This table holds the electron affinity, band gap and ionisation energy of 10 films with (11-20) faces. The numbers come from SCAN calculations run in GPAW. Before these calculations, the structures were relaxed with a different method, PBEsol.

\begin{tabular}{lrrrrr}
\hline
crystal & crystal structure & film & electron affinity (eV) & band gap (eV) & ionisation energy (eV) \\
\hline
GaAlN2(11-20) & P3m1 & 9.4 Å & 3.281 & 2.82 & 6.10 \\
Si2Ge(11-20) & P-3m1 & 7.8 Å, H-capped & 3.414 & 1.44 & 4.85 \\
Al2GaAs3(11-20) & P3m1 & 4.0 Å & 3.706 & 2.02 & 5.72 \\
Al2GaAs2P(11-20) & P3m1 & 4.0 Å & 3.715 & 2.15 & 5.87 \\
Ga2AsP(11-20) & R3m & 7.8 Å & 4.073 & 1.32 & 5.39 \\
Cd2SeS(11-20) & P3m1 & 8.4 Å & 4.144 & 2.10 & 6.24 \\
GeTe(11-20) & R3m & 12.5 Å & 4.176 & 0.58 & 4.75 \\
GaBP2(11-20) & P3m1 & 7.0 Å & 4.241 & 1.17 & 5.41 \\
Al2GaAsP2(11-20) & P3m1 & 7.8 Å & 4.257 & 1.47 & 5.73 \\
GaBAs2(11-20) & R3m & 7.4 Å & 4.394 & 0.84 & 5.24 \\
\hline
\end{tabular}

Crystals with a higher ionisation energy tend to have a larger band gap as well. Take GaBP2(11-20) and Si2Ge(11-20). The ionisation energy of GaBP2(11-20) is higher (5.41 eV vs. 4.85 eV), but its band gap is smaller (1.17 eV vs. 1.44 eV). This goes against the trend. The mean band gap is 2.11 eV for the 4 crystals that contain aluminium. It is 1.24 eV for the remaining crystals.